Crystals of two elements: density and volume per atom

We compute the density and volume per atom of 11 crystals of two elements with r2SCAN+SOC, using the unnamed plane-wave code, and collect the results in the table. The formula alone fixes the mean atomic mass, so the calculations do not affect it.

```
crystal,structure,density (g/cm³),volume per atom (Å³),mean atomic mass (u)
PdGe,Pnma,9.22,16.13,89.53
AsF3,Fm-3m,5.63,9.73,32.98
CaSn3,Cu3Au type,6.19,26.57,99.05
Cu7Ge,Fm-3m,9.05,11.87,64.68
In3Au2,P-3m1,10.65,23.03,147.68
Si4Sn,R3m,3.36,22.81,46.21
TiPd,Pmma,8.30,15.43,77.14
Au2Pb,I4_1/amd,15.48,21.49,200.38
V7Cu,Im-3m,6.73,12.97,52.52
AlNi,P2_13,5.93,11.99,42.84
YAl2,cubic Laves,3.92,20.18,47.62
```

Crystals with a higher density mostly have a higher mean atomic mass as well. One exception involves Cu7Ge and CaSn3. The density of Cu7Ge is higher (9.05 g/cm³ against 6.19 g/cm³), but its mean atomic mass is lower (64.68 u against 99.05 u). The larger volume per atom of CaSn3 explains why it is less dense than Cu7Ge despite its heavier atoms: the volume per atom is 26.57 Å³ for CaSn3 and 11.87 Å³ for Cu7Ge. A similar exception appears for AsF3 and Si4Sn: the density of AsF3 is higher than that of Si4Sn (5.63 g/cm³ against 3.36 g/cm³), but the mean atomic mass of AsF3 is lower (32.98 u against 46.21 u). Si4Sn is the less dense of the two although its atoms are heavier. The reason is that they take up more room, with a volume per atom of 22.81 Å³ against 9.73 Å³ for AsF3. The table places Au2Pb at the top in density, with 15.48 g/cm³, and Si4Sn at the bottom, with 3.36 g/cm³.